This table holds calculated mean nearest-neighbour distance and band gap for 12 sheets that contain magnesium. The method is PBE, the program VASP.

\begin{tabular}{lrr}
\hline
crystal & mean nearest-neighbour distance (Å) & band gap (eV) \\
\hline
Mg3SnO4 & 2.04 & 2.21 \\
MgSn3O4 & 2.12 & 2.63 \\
MgSiS3 & 2.37 & 0.00 \\
Mg2SiSe6S & 2.41 & 1.39 \\
MgSnS2 & 2.50 & 1.53 \\
MgMnCl4 & 2.53 & 2.01 \\
MgSiSe3 & 2.54 & 0.00 \\
CaMgCl4 & 2.58 & 5.50 \\
MgSnBr6 & 2.67 & 2.06 \\
MgHgBr4 & 2.74 & 2.06 \\
MgSiTe3 & 2.79 & 0.00 \\
MgI2 & 2.95 & 3.64 \\
\hline
\end{tabular}

At 2.95 Å, the mean nearest-neighbour distance of MgI2 is the largest in the table. At 2.04 Å, that of Mg3SnO4 is the smallest. Across this table, mean nearest-neighbour distance and band gap are not clearly related.